The table below lists the mean nearest-neighbour distance and surface energy of 11 films with (010) faces that contain boron, all calculated with PET-OMat-S in UPET.

| crystal | crystal structure | film | mean nearest-neighbour distance (Å) | surface energy (J/m²) |
|---|---|---|---|---|
| Al2B3P5(010) | Cm | 6.8 Å | 2.0321 | 1.00 |
| CoNiB(010) | Ima2 | 9.9 Å | 2.0320 | 2.88 |
| ScVB2(010) | P2_1/m | 4.6 Å | 2.0027 | 2.50 |
| AlInB2Sb4(010) | Cm | 6.1 Å | 2.2905 | 0.21 |
| LiBeBO3(010) | P-1 | 4.0 Å | 1.4910 | 1.18 |
| FeCoB2(010) | P2_1/m | 6.0 Å | 1.9226 | 3.04 |
| FeB4(010) | Pnnm | 5.3 Å | 1.7365 | 3.87 |
| Mn2WB4(010) | Immm | 4.6 Å | 1.9451 | 3.06 |
| FeNiB2(010) | P2_1/m | 10.6 Å | 1.9346 | 2.81 |
| B4PN3(010) | Cm | 4.1 Å | 1.5610 | 1.49 |
| NbMnB2(010) | Amm2 | 9.6 Å | 2.0037 | 3.17 |

For the crystals at hand, the surface energy does not follow the mean nearest-neighbour distance in any recognisable way. The surface energy spans a range from 0.21 J/m² for AlInB2Sb4(010) up to 3.87 J/m² for FeB4(010).